Formation energy and mean nearest-neighbour distance across a set of crystals of space group I4mm

For 6 crystals of space group I4mm I calculated the formation energy and mean nearest-neighbour distance with SevenNet-l3i5, using SevenNet. The results are in the table. The mean atomic mass was not a result of the calculations but followed from the formula.

| crystal | formation energy (eV/atom) | mean atomic mass (u) | mean nearest-neighbour distance (Å) |
|---|---|---|---|
| LuMgScO4 | -2.946 | 44 | 1.94 |
| RbLaIrO4 | -1.782 | 69 | 2.17 |
| BaHf2PbO6 | -2.970 | 80 | 2.20 |
| Zr2HfNb2N5 | -1.437 | 62 | 2.24 |
| MnCoNi | -0.012 | 58 | 2.40 |
| Hf2MnCo | -0.348 | 118 | 2.72 |

In terms of mean nearest-neighbour distance, Hf2MnCo was at the top with 2.72 Å and LuMgScO4 at the bottom with 1.94 Å. Crystals with a higher formation energy mostly had a larger mean nearest-neighbour distance as well. One exception was LuMgScO4: its formation energy was higher than that of BaHf2PbO6 (-2.946 eV/atom against -2.970 eV/atom), yet its mean nearest-neighbour distance was smaller (1.94 Å against 2.20 Å).